Below are maximum zone-centre phonon frequencies without LO shift of 6 crystals that contain chromium, calculated with PET-OMat-S using UPET. The mean atomic mass needs no calculation, just the formula.

| crystal | mean atomic mass (u) | max. phonon at Γ, no LO shift (cm⁻¹) |
|---|---|---|
| Hf2CrCN2 (P3m1) | 74.8 | 631.14 |
| CrMoTe6 (Fm-3m) | 114.2 | 164.72 |
| ZrCrN2 (P-6m2) | 42.8 | 587.84 |
| HfTa2CrN4 (P3m1) | 81.1 | 582.44 |
| MnCrBiP (P3m1) | 86.7 | 327.39 |
| TaCr5N6 (P-6m2) | 43.7 | 654.62 |

A higher maximum zone-centre phonon frequency without LO shift usually goes with a lower mean atomic mass. An exception: Hf2CrCN2 has a higher maximum zone-centre phonon frequency without LO shift than ZrCrN2 (631.14 cm⁻¹, 587.84 cm⁻¹), and still its mean atomic mass is higher (74.8 u, 42.8 u). The maximum zone-centre phonon frequency without LO shift ranges from 164.72 cm⁻¹ for CrMoTe6 to 654.62 cm⁻¹ for TaCr5N6.